Below are 10 films that contain palladium. For each one the table gives the work function, density of states near the Fermi level and mean nearest-neighbour distance, as calculated with PBE in Quantum ESPRESSO.

| crystal | crystal structure | film | work function (eV) | DOS within 0.2 eV of the Fermi level (states/eV per atom) | mean nearest-neighbour distance (Å) |
|---|---|---|---|---|---|
| Cu5Pd(100) | C2/m | 19.0 Å | 4.8 | 0.36 | 2.5597 |
| PdSi(100) | Pnma | 8.4 Å | 4.8 | 0.37 | 2.4293 |
| PdSe2(010) | Pa-3 | 12.5 Å | 4.9 | 0.45 | 2.4783 |
| LaPd2As2(100) | I4/mmm | 4.3 Å | 4.5 | 0.53 | 2.5923 |
| PdTe(11-20) | – | 10 Å, Pd at the surface | 4.7 | 0.60 | 2.7361 |
| Pd2Pt6Si3Ge(100) | – | 8 Å, Pd at the surface | 5.0 | 0.62 | 2.4343 |
| AuPd(110) | CsCl type | 13.7 Å | 5.3 | 0.75 | 2.7801 |
| Fe3Co2Pd(100) | Cmmm | 6.0 Å | 4.7 | 0.85 | 2.4731 |
| ZnPd3(0001) | P6_3/mmc | 6.8 Å | 4.9 | 1.12 | 2.7320 |
| NiPd(11-20) | R-3m | 6.7 Å | 4.5 | 1.68 | 2.5199 |

There is no obvious link between density of states near the Fermi level and mean nearest-neighbour distance among these crystals.